## Crystals that contain cadmium: band gaps

We calculated the band gaps of 12 crystals that contain cadmium with HSE06@PBE, using GPAW 26.7.0, and collect the values below. All crystals entered the calculations in structures previously relaxed with PBE. The mean atomic mass column is computed from the chemical formula alone.

```
crystal           structure  mean atomic mass (u)  band gap (eV)
BaCd2As2              P-3m1                102.40           0.70
ZnCd2TeSeS           Pmn2_1                 88.14           1.18
ZnCd2Se3              I-4m2                 87.85           1.45
ZnCdSe2              Pmn2_1                 83.93           1.54
SrCd2P2               P-3m1                 74.88           1.38
Mg5CdTe3Se2S             Cm                 67.23           2.13
Mg4ZnCd3Se3S5            Cm                 56.07           2.65
MgIn4CdO8             F-43m                 51.71           2.72
MgCdS2                  R3m                 50.21           2.76
LiCdP          half-Heusler                 50.11           1.26
MgZn2CdS4                Pm                 49.46           2.93
CaCdO2               P4/mmm                 46.12           1.66
```

Crystals with a higher mean atomic mass mostly have a smaller band gap. An exception appears between Mg5CdTe3Se2S (mean atomic mass 67.23 u, band gap 2.13 eV) and LiCdP (mean atomic mass 50.11 u, band gap 1.26 eV). The mean atomic mass is higher for Mg5CdTe3Se2S, but its band gap is larger. Of all entries, MgZn2CdS4 has the largest band gap, 2.93 eV, and BaCd2As2 the smallest, 0.70 eV.